### Calculated volume per atom and density of crystals that contain lithium

We report calculated volume per atom and density for 13 crystals that contain lithium. Calculations used PBE+D3(BJ) in VASP.

| crystal | structure | volume per atom (Å³) | density (g/cm³) |
|---|---|---|---|
| K2LiAlH6 | Fm-3m | 11.3 | 1.7 |
| LiCl | wurtzite | 19.6 | 1.8 |
| Li4S5 | P3m1 | 15.8 | 2.2 |
| LiO | P6_3/mmc | 7.8 | 2.4 |
| LiF | rock salt | 7.9 | 2.7 |
| LiBr | wurtzite | 23.9 | 3.0 |
| CaLiF3 | cubic perovskite | 10.3 | 3.4 |
| LiGa | Fd-3m | 14.2 | 4.5 |
| LiSe2 | fluorite | 18.7 | 4.9 |
| LiCd | Fd-3m | 17.7 | 5.6 |
| LiSb2 | R-3m | 23.5 | 5.9 |
| LiTaO3 | R3c | 10.5 | 7.4 |
| LiPb4O8 | P-4 | 14.2 | 8.6 |

Density varies independently of volume per atom across the listed crystals, as far as the table shows. The density follows from the mean atomic mass in u divided by the volume per atom in Å³, multiplied by 1.6605 for g/cm³. The density averages 6.1 g/cm³ over the 3 entries that contain oxygen and 3.6 g/cm³ over all other entries.